### Table of formation energy and mean nearest-neighbour distance for crystals that contain carbon

Calculated values (PBE, GPAW) of the formation energy and mean nearest-neighbour distance for 6 crystals that contain carbon follow. Unlike the other columns, the mean atomic mass needs no calculation beyond the formula.

| crystal | structure | mean atomic mass (u) | formation energy (eV/atom) | mean nearest-neighbour distance (Å) |
|---|---|---|---|---|
| BC2N | Pmm2 | 12.21 | −0.1585 | 1.55 |
| RuC2 | Pmmn | 41.70 | 0.4646 | 1.70 |
| ZrSi3Ge3C | R3m | 50.67 | 0.1893 | 2.14 |
| Sr2CuCBr | P4/mmm | 66.14 | −0.4995 | 2.55 |
| HfVAlC | P3m1 | 67.11 | −0.5487 | 2.30 |
| TiTaC | R3m | 80.28 | −0.6126 | 2.14 |

Of all entries, RuC2 has the highest formation energy, at 0.4646 eV/atom, and TiTaC the lowest, at −0.6126 eV/atom. Formation energy and mean atomic mass tend to move in opposite directions in this table. An exception: RuC2, with formation energy 0.4646 eV/atom, has a mean atomic mass of 41.70 u, while BC2N, with formation energy −0.1585 eV/atom, has 12.21 u. So RuC2 has the higher formation energy, but its mean atomic mass is higher.